**Calculated elastic constant C11, Young's modulus and elastic constant C12 for crystals of space group P3m1 that contain tin**

This table covers 11 crystals of space group P3m1 that contain tin. Its columns give the elastic constant C11, Young's modulus and elastic constant C12. The numbers come from PET-OMat-S calculations run in UPET.

| crystal | C11 (GPa) | Young's modulus (GPa) | C12 (GPa) |
|---|---|---|---|
| Si7SnC8 | 415 | 357.1 | 86.18 |
| Ta2CoCuSn2 | 220 | 135.7 | 126.90 |
| Si4Ge3Sn5 | 91 | 76.6 | 29.23 |
| TiGeSnC | 101 | 72.0 | 59.09 |
| InPdSn | 92 | 60.2 | 57.49 |
| Y2MgAu2Sn | 101 | 58.8 | 77.35 |
| Si3GeSn2 | 80 | 58.3 | 28.57 |
| VInSnC | 64 | 39.1 | 44.83 |
| CuAgSnBi | 76 | 38.8 | 50.91 |
| TaSnPbC | 116 | 35.9 | 61.06 |
| KNaSn7 | 40 | 15.8 | 27.18 |

Let us start with the elastic constant C12. Ta2CoCuSn2 has the highest elastic constant C12 in the table, at 126.90 GPa. KNaSn7 has the lowest, at 27.18 GPa. A pattern appears when we sort by elastic constant C12. As the elastic constant C12 becomes higher, the elastic constant C11 mostly becomes higher. Some crystals may break the pattern. Not every crystal follows this trend. Compare VInSnC with Si3GeSn2. VInSnC has the higher elastic constant C12 of the two, 44.83 GPa against 28.57 GPa. Yet its elastic constant C11 is lower, 64 GPa against 80 GPa.

Keep one limit in mind. These calculations do not show whether all of these crystals can be made. Some are known only on paper.